# Crystals of space group P-4m2, with calculated band gaps

This entry gives band gaps for 7 crystals of space group P-4m2. The values come from r2SCAN calculations in GPAW. Relaxation of the structures was done earlier, with PBE. The mean atomic mass is given for reference. It follows directly from the formula.

| crystal | mean atomic mass (u) | band gap (eV) |
|---|---|---|
| GaAlN2 | 31.2 | 3.278 |
| HfTiO4 | 48.4 | 2.771 |
| GaAlP2 | 39.7 | 1.940 |
| GaAlAs2 | 61.6 | 1.365 |
| ZnCdTe2 | 108.2 | 1.231 |
| GaAlSb2 | 85.1 | 0.678 |
| In2AsN | 79.6 | 0.000 |

There is a tendency here. Crystals with a higher mean atomic mass usually have a smaller band gap. An example that breaks the trend is ZnCdTe2, whose mean atomic mass of 108.2 u is higher than the 79.6 u of In2AsN, but whose band gap of 1.231 eV is larger than the 0.000 eV of In2AsN. The band gap of GaAlN2 is 3.278 eV, the largest here. The band gap of In2AsN is 0.000 eV, the smallest here. For GaAlN2 3.278 eV, GaAlP2 1.940 eV, GaAlAs2 1.365 eV, GaAlSb2 0.678 eV, only one element differs, going down its group. Each step lowers the band gap.